Computed values: distance to the site's neighbours and change in volume per atom of point defects in crystals that contain calcium

In this example, SevenNet and SevenNet-0 were used to calculate the distance to the site's neighbours and change in volume per atom for 19 point defects in crystals that contain calcium, and the results are collected in the table below.

| crystal | crystal structure | defect | mean distance to neighbours (Å) | change in volume (%) |
|---|---|---|---|---|
| CaPtB2O6 | R-3 | 25% Si | 1.62 | 2.9 |
| CaMoO4 | I4_1/a | 12.5% N | 1.77 | 1.8 |
| CaRhO3 | Cmcm | 8.33% N | 1.86 | 0.5 |
| CaCuP | P6_3/mmc | Si-doped, cell of 24 atoms | 2.35 | 0.9 |
| CaBe2Ge2 | P4/nmm | Ni-doped, cell of 30 atoms | 2.37 | -0.2 |
| CaTe2 | Pa-3 | P-doped, cell of 24 atoms | 2.40 | -1.9 |
| CaRh2O4 | spinel | 6.25% F | 2.40 | -4.4 |
| Na3CaYSe4 | P-43m | Ti-doped, cell of 36 atoms | 2.49 | -2.8 |
| Ca3PbF8 | P4/mmm | Au-doped, cell of 48 atoms | 2.53 | -0.7 |
| Ca3SnO | Pm-3m | H-doped, cell of 35 atoms | 2.54 | 0.7 |
| CaF2 | fluorite | S-doped, cell of 48 atoms | 2.60 | 2.8 |
| Ca3Cu8 | Im-3m | 6.25% Cd | 2.64 | 3.7 |
| CaB2S4 | Cccm | Sc-doped, cell of 42 atoms | 2.80 | -2.8 |
| K2CaC2O6 | R-3m | Ba-doped, cell of 44 atoms | 2.95 | 0.0 |
| Ca2TeSe | R-3m | As-doped, cell of 28 atoms | 2.97 | 0.3 |
| Ca2Mg3Si | R-3m | Sb-doped, cell of 24 atoms | 3.07 | 1.3 |
| Ca2AsH | P4/mmm | Ge-doped, cell of 32 atoms | 3.08 | 0.9 |
| CaClF | Pmmn | 25% Se, +1.2% biaxial strain in the (100) plane | 3.24 | 1.5 |
| CaHg | CsCl type | Ag-doped, cell of 32 atoms | 3.27 | -0.5 |

In this set of crystals, the change in volume per atom does not tell us much about the distance to the site's neighbours. The two show no clear connection.